Crystals that contain cadmium: Young's modulus, minimum optical phonon frequency and Poisson's ratio

Below are calculated Young's modulus, minimum optical phonon frequency and Poisson's ratio for 18 crystals that contain cadmium. Method: PET-MAD-S 1.6, program: UPET.

```
crystal      structure  Young's modulus (GPa)  min. optical phonon at Γ (cm⁻¹)  Poisson's ratio
Cd4TeS3             Cm                     40                            29.73             0.37
Cd2HgTe2Se        P3m1                     32                            15.84             0.37
Zn2Cd3HgTe6       P3m1                     36                            14.44             0.35
ZnCd3Te4            Pm                     38                            25.03             0.34
Lu2ScCd9         P-3m1                     62                            41.78             0.33
CsCdIF2           Pmmm                     37                            25.44             0.33
Zn2Cd3TeSe4         Cm                     51                            39.21             0.33
Zn2Cd2Te3Se        R3m                     48                            25.66             0.32
Zn3CdHgSe5        Imm2                     60                            26.06             0.32
LiAlCd2Se4       I-42m                     48                            57.62             0.31
CaCdBiF         P4/nmm                     53                            55.34             0.31
Be2CdN2          P-3m1                    213                           140.63             0.31
VCdBiO6            P-1                    103                            67.16             0.30
Cd5TeSe2S2        I4mm                     68                            29.90             0.30
Be3CdSeS3         Amm2                     93                            62.64             0.30
K2Cd2SbP          P3m1                     28                            21.98             0.29
CsYCdN2          P-4m2                     51                            41.02             0.29
Cd2Si2Sb3P          C2                     68                            43.34             0.29
```

The minimum optical phonon frequency runs from 14.44 cm⁻¹ for Zn2Cd3HgTe6 up to 140.63 cm⁻¹ for Be2CdN2. There is a rough trend. A higher minimum optical phonon frequency usually comes with a higher Young's modulus. This does not hold for LiAlCd2Se4 and Cd5TeSe2S2, though: the minimum optical phonon frequency of LiAlCd2Se4 is higher (57.62 cm⁻¹ compared with 29.90 cm⁻¹), yet its Young's modulus is lower than that of Cd5TeSe2S2 (48 GPa compared with 68 GPa). The 3 crystals that contain mercury have a mean minimum optical phonon frequency of 18.78 cm⁻¹, the others one of 47.10 cm⁻¹.